# Basal-plane lattice thermal conductivity at 300 K and volume per atom of crystals that contain zinc

Here we have 11 crystals that contain zinc, and the table gives their basal-plane lattice thermal conductivity at 300 K and volume per atom as we calculate them with PET-OMat-S in UPET 0.3.1.

```
crystal    structure  basal-plane lattice thermal conductivity at 300 K (W/(m K))  volume per atom (Å³)
ZnHgS2         P-4m2                                                         3.46                23.351
ZnBeS2         P-4m2                                                        26.92                17.195
Cu2ZnSnS4      P-42c                                                         6.96                20.339
ZnSnAs2        P-4m2                                                        16.76                26.301
Cu2ZnSnS4      I-42m                                                         8.76                20.325
ZnTe        wurtzite                                                        12.52                29.570
Zn5TeSeS3        R3m                                                         7.95                22.630
MgZn2Te3       I-4m2                                                        12.56                31.192
MgZnO2         P-6m2                                                        19.25                11.610
Zn2SeS         P-4m2                                                        15.79                21.871
Cu2ZnSnS4        I-4                                                         7.82                20.343
```

If we scan the basal-plane lattice thermal conductivity at 300 K column, ZnBeS2 comes out on top and ZnHgS2 ends up at the bottom. Knowing the basal-plane lattice thermal conductivity at 300 K of a crystal here tells us little about its volume per atom. We get a mean basal-plane lattice thermal conductivity at 300 K of 7.85 W/(m K) for the 3 crystals that contain copper and 14.40 W/(m K) for all the others.